### Calculated surface energy and electron affinity of films with (110) faces

The table lists the surface energy and electron affinity of 14 films with (110) faces, calculated with PBEsol in VASP.

```
crystal	crystal structure	film	surface energy (J/m²)	electron affinity (eV)
AlAs(110)	zinc blende	6.0 Å	0.864	5.153
TiO2(110)	C2/m	10.7 Å	0.690	4.580
InCuSe2(110)	I-42d	10.2 Å	0.411	4.482
Ga2SeS(110)	Pmn2_1	10.4 Å	0.516	4.295
CdTe(110)	zinc blende	16.1 Å	0.276	4.100
SnSe(110)	rock salt	8.4 Å	0.320	3.953
ZnCl2(110)	I-42d	9.7 Å	0.272	3.904
ZnS(110)	zinc blende	15.2 Å	0.525	3.737
LiAgCl2(110)	P4/mmm	8.0 Å	0.164	3.652
MgZnSe2(110)	I-42d	6.2 Å	0.479	3.548
NbN(110)	I4_1md	5.1 Å	3.096	2.922
Y2Sc2InN5(110)	I4mm	7.0 Å	1.036	2.594
Sr2Si(110)	Pnma	4.3 Å	0.546	2.252
SrF2(110)	fluorite	10.2 Å	0.586	0.873
```

In this table, the surface energy and the electron affinity show no clear relation. NbN(110) has the highest surface energy in the table, at 3.096 J/m², and LiAgCl2(110) the lowest, at 0.164 J/m².